Table: mean nearest-neighbour distance and band gap for crystals of space group I4/mcm

Runs with PBEsol in CP2K 2026.2 give the mean nearest-neighbour distance and band gap of 11 crystals of space group I4/mcm shown below.

```json
[
  {"crystal": "NaInTe2", "mean nearest-neighbour distance (Å)": 3.0070, "band gap (eV)": 0.432},
  {"crystal": "Al5Rh", "mean nearest-neighbour distance (Å)": 2.5685, "band gap (eV)": 0.000},
  {"crystal": "Al2Cu", "mean nearest-neighbour distance (Å)": 2.5243, "band gap (eV)": 0.000},
  {"crystal": "GaInS3", "mean nearest-neighbour distance (Å)": 2.4555, "band gap (eV)": 0.000},
  {"crystal": "CsAgF3", "mean nearest-neighbour distance (Å)": 2.3452, "band gap (eV)": 0.000},
  {"crystal": "SrPbO3", "mean nearest-neighbour distance (Å)": 2.2816, "band gap (eV)": 0.215},
  {"crystal": "KIF4", "mean nearest-neighbour distance (Å)": 2.2027, "band gap (eV)": 2.580},
  {"crystal": "KBrF4", "mean nearest-neighbour distance (Å)": 2.0771, "band gap (eV)": 2.986},
  {"crystal": "KClF4", "mean nearest-neighbour distance (Å)": 1.9757, "band gap (eV)": 3.338},
  {"crystal": "ScAlO3", "mean nearest-neighbour distance (Å)": 1.9108, "band gap (eV)": 2.732},
  {"crystal": "KHF2", "mean nearest-neighbour distance (Å)": 1.5499, "band gap (eV)": 7.078}
]
```

A larger mean nearest-neighbour distance mostly comes with a smaller band gap. Compare NaInTe2 with CsAgF3: the mean nearest-neighbour distance of NaInTe2 is larger at 3.0070 Å (against 2.3452 Å), but its band gap of 0.432 eV is larger than the 0.000 eV of CsAgF3. Of all entries, NaInTe2 has the largest mean nearest-neighbour distance, 3.0070 Å, and KHF2 the smallest, 1.5499 Å. Going down the group, each step increases the mean nearest-neighbour distance: KClF4 1.9757 Å, KBrF4 2.0771 Å, KIF4 2.2027 Å.